Here we turn to 13 crystals that contain phosphorus. Their volume per atom, transverse speed of sound and estimated Vickers hardness, as listed in the table, come from calculations with PET-MAD-S 1.6 performed in UPET 0.3.1.

| crystal | structure | volume per atom (Å³) | transverse speed of sound (km/s) | estimated Vickers hardness (GPa) |
|---|---|---|---|---|
| B3PN2 | I-4m2 | 7.60 | 7.95 | 31.76 |
| B6AsP5 | Cm | 12.00 | 6.65 | 22.68 |
| GaBP2 | P3m1 | 15.73 | 4.64 | 12.21 |
| Ga5BP6 | Cm | 18.54 | 3.87 | 9.20 |
| Ga4InAsP4 | R3m | 21.82 | 3.07 | 6.42 |
| Al2InP3 | P3m1 | 22.19 | 3.48 | 5.96 |
| GaInP2 | Cm | 22.83 | 2.98 | 6.01 |
| Al2In3P5 | Imm2 | 23.49 | 3.05 | 5.49 |
| Al2GaInSbAsP2 | Pm | 24.45 | 2.82 | 5.08 |
| AlGa3Sb3P | Pmm2 | 26.64 | 2.64 | 5.20 |
| In4Sb2PN | R3m | 27.13 | 1.79 | 2.77 |
| In2SbP | Cm | 29.95 | 2.17 | 3.77 |
| In4Sb3P | P-43m | 32.45 | 1.97 | 3.22 |

The highest transverse speed of sound in the table, 7.95 km/s, belongs to B3PN2, whereas In4Sb2PN has the lowest, 1.79 km/s. Broadly speaking, volume per atom and transverse speed of sound move in opposite directions: the crystals whose volume per atom is larger mostly show a lower transverse speed of sound. A comparison of Al2InP3 with Ga4InAsP4 runs the other way. With 22.19 Å³ against 21.82 Å³, the volume per atom of Al2InP3 is larger, while its transverse speed of sound, 3.48 km/s against 3.07 km/s, is higher.